## Crystals of space group C2/m that contain platinum compared by lattice parameter c and mean nearest-neighbour distance

We take 13 crystals of space group C2/m that contain platinum and compare their lattice parameter c and mean nearest-neighbour distance, calculated with SevenNet-0 using SevenNet. Unlike the other columns, the mean atomic mass is fixed by the formula rather than calculated.

| crystal | c (Å) | mean nearest-neighbour distance (Å) | mean atomic mass (u) |
|---|---|---|---|
| FePt3 | 4.70 | 2.67 | 160.3 |
| Ni2Pt3Ru | 4.63 | 2.65 | 133.9 |
| Ni2PdPt | 4.71 | 2.61 | 104.7 |
| Co2NiPdPt2 | 5.27 | 2.63 | 112.2 |
| Co2NiPt3 | 4.56 | 2.64 | 127.0 |
| MnCo3Ni2Pt2 | 5.16 | 2.58 | 92.4 |
| Cu2PtRh | 4.69 | 2.65 | 106.3 |
| Co2PtIr | 4.68 | 2.59 | 126.3 |
| Fe3Ni2AgPt6 | 6.64 | 2.64 | 130.3 |
| Fe4Ni3Pt | 6.98 | 2.45 | 74.3 |
| NiCu2Pt | 4.50 | 2.56 | 95.2 |
| Co2PdPt | 4.69 | 2.62 | 104.8 |
| Ni2PtRh2Ru | 4.58 | 2.62 | 103.2 |

On the whole, the crystals with a higher mean atomic mass are also the ones with a larger mean nearest-neighbour distance. The trend fails for Co2PtIr and Co2PdPt. Co2PtIr leads in mean atomic mass, 126.3 u to 104.8 u, and yet its mean nearest-neighbour distance of 2.59 Å is smaller than the 2.62 Å of Co2PdPt. The same thing happens with Co2NiPt3 and Cu2PtRh. Co2NiPt3 has the higher mean atomic mass of the two, 127.0 u compared with 106.3 u, and still its mean nearest-neighbour distance of 2.64 Å is smaller than that of Cu2PtRh, which is 2.65 Å. The largest mean nearest-neighbour distance belongs to FePt3, at 2.67 Å, and the smallest mean nearest-neighbour distance to Fe4Ni3Pt, at 2.45 Å.